# Crystals that contain tin: volume per atom, Fermi velocity and net spin moment per atom

The table holds calculated volume per atom, Fermi velocity and net spin moment per atom of 6 crystals that contain tin. Method: TM. Program: VASP.

```
crystal	structure	volume per atom (Å³)	mean Fermi velocity (×10⁵ m/s)	net moment per atom (μB)
Fe2PtSn	F-43m	14.656	5.728	1.354
MnSn2	P4/mmm	21.480	5.622	1.030
Fe2NiSn	F-43m	13.124	4.606	1.304
Fe2IrSn	F-43m	14.226	4.005	1.319
Fe2CoSn	F-43m	12.879	3.241	1.347
Fe2RuSn	F-43m	13.981	3.206	1.310
```

Sorted by volume per atom, the crystals show a mostly rising Fermi velocity. A crystal with a larger volume per atom usually has a higher Fermi velocity. MnSn2 does not follow this. Its volume per atom is larger than that of Fe2PtSn, 21.480 Å³ against 14.656 Å³. Yet its Fermi velocity is lower: 5.622 ×10⁵ m/s against 5.728 ×10⁵ m/s. The volume per atom is largest for MnSn2 (21.480 Å³) and smallest for Fe2CoSn (12.879 Å³).